Gathered in the table are 8 oxygen-doped crystals that contain fluorine, together with their gap between filled and empty levels and distance to the site's neighbours as calculated with VASP using r2SCAN.

```
crystal,crystal structure,defect,gap between filled and empty levels (eV),mean distance to neighbours (Å)
H4NF,P6_3mc,"O-doped, cell of 36 atoms",0.00,1.158
SrF2,fluorite,"O-doped, cell of 24 atoms",0.00,2.533
Rb2SiF6,Fm-3m,"O-doped, cell of 36 atoms",0.00,1.734
LiF,rock salt,"O-doped, cell of 54 atoms",0.00,2.016
FeF3,R-3c,"O-doped, cell of 32 atoms",0.57,1.789
BaIF,P4/nmm,"O-doped, cell of 24 atoms",0.62,2.707
CaCrF4,I4/mcm,"O-doped, cell of 24 atoms",1.06,1.900
BeF2,P3_121,"O-doped, cell of 27 atoms",2.31,1.607
```

Knowing the distance to the site's neighbours of a crystal in this set says little about its gap between filled and empty levels, since the two vary without any evident pattern.